Below are the band gap, mean nearest-neighbour distance and formation energy of 9 crystals that contain scandium. The values come from PBEsol calculations done in CP2K 2026.2, not from measurement. The mean atomic mass is not a result of the calculations. It follows directly from the formula.

| crystal | band gap (eV) | mean atomic mass (u) | mean nearest-neighbour distance (Å) | formation energy (eV/atom) |
|---|---|---|---|---|
| ScNbSn4 (I422) | 0.0 | 102.1 | 2.9491 | -0.170 |
| ScNbGe4 (I422) | 0.0 | 71.4 | 2.7510 | -0.201 |
| ScInHgC2 (P-4m2) | 0.0 | 76.9 | 2.3744 | 0.931 |
| ScHfW2Mo2 (Imm2) | 0.0 | 130.5 | 2.8081 | -0.060 |
| Y2ScInN4 (R-3m) | 0.8 | 49.2 | 2.3480 | -1.444 |
| ScInN2 (Pmm2) | 1.3 | 46.9 | 2.2544 | -0.961 |
| Sc2TaNbO8 (C222) | 2.3 | 41.0 | 1.9817 | -3.216 |
| ScGa3O6 (R3) | 3.1 | 35.0 | 1.9536 | -2.291 |
| ScAlO3 (R-3) | 4.6 | 24.0 | 1.9351 | -3.304 |

In most cases, the crystal with the larger band gap has the lower mean atomic mass.

Band gaps calculated with PBEsol are usually smaller than measured ones.